Computed volume per atom and density of selected crystals with the bcc structure

The table lists the volume per atom and density of 11 crystals with the bcc structure, calculated with PBEsol in the unnamed plane-wave code.

```
crystal,volume per atom (Å³),density (g/cm³)
Hf,21.27,13.9
Ti,16.53,4.8
Ru,13.77,12.2
As,18.13,6.9
Te,27.09,7.8
In,25.76,7.4
Os,14.36,22.0
Fe,10.82,8.6
Si,14.24,3.3
C,6.42,3.1
Cl,19.30,3.0
```

Within this table, volume per atom does not follow density in any evident way. The relation used is density = 1.6605 × mean atomic mass / volume per atom, with mass in u, volume in Å³ and density in g/cm³. Among the listed crystals, volume per atom is largest for Te (27.09 Å³) and smallest for C (6.42 Å³).